### Calculated values: mean nearest-neighbour distance and surface energy of films with (001) faces

Listed here are the mean nearest-neighbour distance and surface energy of 19 films with (001) faces. Each value was computed with PET-OMAD-S in UPET 0.3.1.

| crystal | crystal structure | film | mean nearest-neighbour distance (Å) | surface energy (J/m²) |
|---|---|---|---|---|
| GaAu(001) | Pnma | 12.7 Å | 2.5911 | 1.0 |
| VO2(001) | P4_2/mnm | 5.4 Å | 1.7864 | 1.2 |
| InN(001) | rock salt | 7.0 Å | 2.3006 | 0.8 |
| FeNiSi2(001) | P2_1 | 8.9 Å | 2.2547 | 2.9 |
| MgO(001) | rock salt | 6.3 Å | 2.0990 | 1.0 |
| Ta6Mo(001) | C2/m | 14.5 Å | 2.7345 | 2.9 |
| GeTe(001) | rock salt | 10.7 Å | 2.7440 | 0.5 |
| MgC2(001) | I4/mmm | 5.6 Å | 1.5668 | 1.1 |
| KSbS2(001) | C2/c | 5.8 Å | 2.5923 | 0.2 |
| ScBN2(001) | C2/m | 14.6 Å | 1.6575 | 0.6 |
| LaAs(001) | rock salt | 9.3 Å | 2.9983 | 0.5 |
| TiSi2(001) | Cmcm | 5.3 Å | 2.4736 | 1.9 |
| NbW2Si6(001) | C2/m | 13.5 Å | 2.5472 | 2.7 |
| TiCu2(001) | Cmcm | 8.7 Å | 2.5245 | 1.7 |
| In3Ru(001) | P4_2/mnm | 3.6 Å | 2.6724 | 1.4 |
| RuSbS(001) | P2_1/c | 5.7 Å | 2.3800 | 1.0 |
| AgAu4(001) | Immm | 14.7 Å | 2.8101 | 1.2 |
| PdSbS(001) | P2_13 | 9.4 Å | 2.4606 | 0.5 |
| Ag(001) | fcc | 6.1 Å | 2.8367 | 1.2 |

Knowing the surface energy of a crystal here says little about its mean nearest-neighbour distance.